For 10 point defects in crystals that contain niobium, the change in volume per atom and distance to the site's neighbours given here were computed at the SevenNet-l3i5 level using SevenNet.

```
crystal     crystal structure                      defect  change in volume (%)  mean distance to neighbours (Å)
NaNbO3                    R3c                      25% Zn                -3.512                            2.385
TaNb5Sb6                   Cm                    8.33% Si                -1.748                            2.592
Hf5NbCN5                 P3m1   V-doped, cell of 36 atoms                -1.019                            2.210
TaNbC2                  P-6m2   O-doped, cell of 32 atoms                -0.862                            2.214
TaNb2VO10                Amm2                      25% Ti                -0.679                            1.917
Zr3Hf2NbN6               P2/m   O-doped, cell of 24 atoms                 0.174                            2.360
Li2TaNbO6                  R3  Zn-doped, cell of 40 atoms                 0.849                            2.187
TiNb4AlC2               P-6m2  Pb-doped, cell of 32 atoms                 1.300                            3.040
Nb4SiC3              P6_3/mmc                    16.7% Sb                 1.575                            2.856
Hf2NbRuO8                Cmm2  La-doped, cell of 24 atoms                 4.296                            2.350
```

The changes in volume per atom range from -3.512 % for NaNbO3 with 25% Zn to 4.296 % for La-doped Hf2NbRuO8. Within this table, knowing the change in volume per atom of a crystal gives little indication of its distance to the site's neighbours.